# Crystals that contain phosphorus: effective electron mass, effective hole mass and minimum direct gap

For 15 crystals that contain phosphorus the effective electron mass, effective hole mass and minimum direct gap were computed with optB88-vdW, using CP2K, and the results are listed below.

```
crystal	structure	electron mass (mₑ)	hole mass (mₑ)	minimum direct gap (eV)
AlIn2AsP2	Cm	0.058	0.1	0.6
ZnGeP2	I-42d	0.082	0.2	1.0
Al3In2As3P2	R3m	0.074	0.2	0.6
AlGa4P5	I-4m2	0.126	0.2	1.6
Al3GaAs2P2	P3m1	0.124	0.2	1.2
AlInP2	P-4m2	0.140	0.2	1.5
Al4As3P	P-43m	0.324	0.3	1.6
Al3AsP2	P3m1	0.334	0.3	2.4
AlB3P2N2	Pmm2	0.555	0.4	1.5
B2PN	Cmm2	0.434	0.5	1.5
Sn2PF	Pmn2_1	0.254	0.6	1.1
YPS4	I-4	1.546	0.7	2.0
Cu3P	ReO3 type	0.309	0.8	0.9
SrPbPI	R3m	0.311	0.8	1.6
CsSbP2O8	P-3	1.133	2.5	2.6
```

The minimum direct gap and the effective electron mass broadly move together here. A larger minimum direct gap usually means a larger effective electron mass, though not in every case. An example that does not fit is AlGa4P5 against AlB3P2N2: 1.6 eV against 1.5 eV in minimum direct gap, but 0.126 mₑ against 0.555 mₑ in effective electron mass, so the effective electron mass of AlGa4P5 is smaller. Likewise, Al3GaAs2P2 has a larger minimum direct gap than Cu3P (1.2 eV and 0.9 eV), while the effective electron mass of Al3GaAs2P2, 0.124 mₑ, is smaller than the 0.309 mₑ found for Cu3P.